# Formation energy, product of resistivity and mean free path, Drude plasma energy and density of states near the Fermi level for a set of crystals that contain zinc

Here are the formation energy, product of resistivity and mean free path, Drude plasma energy and density of states near the Fermi level for 6 crystals that contain zinc. All values were calculated with r2SCAN, using the unnamed code.

| crystal | structure | formation energy (eV/atom) | resistivity × mean free path (×10⁻¹⁶ Ω m²) | Drude plasma energy (eV) | DOS within 0.2 eV of the Fermi level (states/eV per atom) |
|---|---|---|---|---|---|
| SrZnSi | P6_3/mmc | -0.5190 | 73.6 | 1.73 | 0.18 |
| HfZn3 | Fm-3m | -0.0821 | 16.9 | 4.65 | 0.26 |
| Zn3Pt | P-6m2 | -0.2185 | 9.8 | 7.09 | 0.34 |
| Y3Zn2Ag | P4/mmm | -0.3863 | 14.7 | 3.69 | 0.77 |
| Ba3ZnO | Pm-3m | -1.1281 | 18.1 | 3.54 | 0.94 |
| Y3Mg2Zn | P-3m1 | -0.1912 | 14.0 | 3.58 | 1.03 |

On the whole, the Drude plasma energy tends to be higher where the formation energy is higher. This does not hold for SrZnSi and Ba3ZnO. Although SrZnSi has a higher formation energy, -0.5190 eV/atom against -1.1281 eV/atom, its Drude plasma energy of 1.73 eV is lower than the 3.54 eV of Ba3ZnO.